The values of effective hole mass, shear modulus and elastic constant C11 in the table come from PBEsol+D3 calculations in SIESTA on 7 crystals of two elements. The column for mean atomic mass follows directly from each formula and involves no calculation of the crystal.

| crystal | structure | hole mass (mₑ) | mean atomic mass (u) | shear modulus (GPa) | C11 (GPa) |
|---|---|---|---|---|---|
| GaP | zinc blende | 0.2 | 50.35 | 49.84 | 129 |
| GaAs | zinc blende | 0.1 | 72.32 | 42.67 | 111 |
| ZnS | zinc blende | 0.4 | 48.72 | 38.98 | 131 |
| ZnTe | wurtzite | 0.2 | 96.49 | 21.46 | 92 |
| NaH | rock salt | 1.4 | 12.00 | 21.08 | 48 |
| InSe | P6_3/mmc | 0.1 | 96.90 | 15.41 | 66 |
| KH | rock salt | 1.0 | 20.05 | 10.88 | 32 |

Crystals with a higher elastic constant C11 mostly have a higher shear modulus as well. An exception is ZnS, whose elastic constant C11 of 131 GPa is higher than that of GaP (129 GPa), while its shear modulus, 38.98 GPa, is lower than that of GaP, 49.84 GPa. The elastic constant C11 ranges from 32 GPa for KH to 131 GPa for ZnS.